**Density, density of states near the Fermi level and lattice parameter a for a set of crystals of space group Pm-3m that contain carbon**

Here we give the density, density of states near the Fermi level and lattice parameter a of 11 crystals of space group Pm-3m that contain carbon. The values come from PBE calculations in Quantum ESPRESSO. The mean atomic mass comes from the formula alone, not from the calculations.

```
crystal,density (g/cm³),mean atomic mass (u),DOS within 0.2 eV of the Fermi level (states/eV per atom),a (Å)
GaW3C,14.664,126.7,0.543,4.155
ZnCo3C,8.159,50.8,0.755,3.726
Ti3InC,5.870,54.1,0.701,4.245
V4C,5.744,43.2,1.258,3.966
Mn3AlC,6.153,40.8,0.783,3.803
Hf4CN3,13.358,96.0,0.263,4.570
HgRu3C,12.422,103.2,1.279,4.101
LiCo3C,6.334,39.1,1.003,3.716
Zr4CN3,7.045,52.4,0.299,4.622
Ti4CN3,5.251,30.7,0.366,4.266
MgCo3C,6.626,42.6,0.664,3.766
```

The lattice parameter a is largest for Zr4CN3 (4.622 Å) and smallest for LiCo3C (3.716 Å). The lattice parameter a and the density of states near the Fermi level tend to move in opposite ways. A larger lattice parameter a usually comes with a lower density of states near the Fermi level.

Among the departures from this tendency is HgRu3C. Its lattice parameter a of 4.101 Å exceeds the 3.726 Å of ZnCo3C, whereas its density of states near the Fermi level (1.279 states/eV per atom) is higher than the 0.755 states/eV per atom found for ZnCo3C. Group the crystals that contain nitrogen. There are 3 of them, with a mean lattice parameter a of 4.486 Å. The others average 3.935 Å.

Expect PBE to give slightly larger volumes than measured. This makes the densities slightly too low.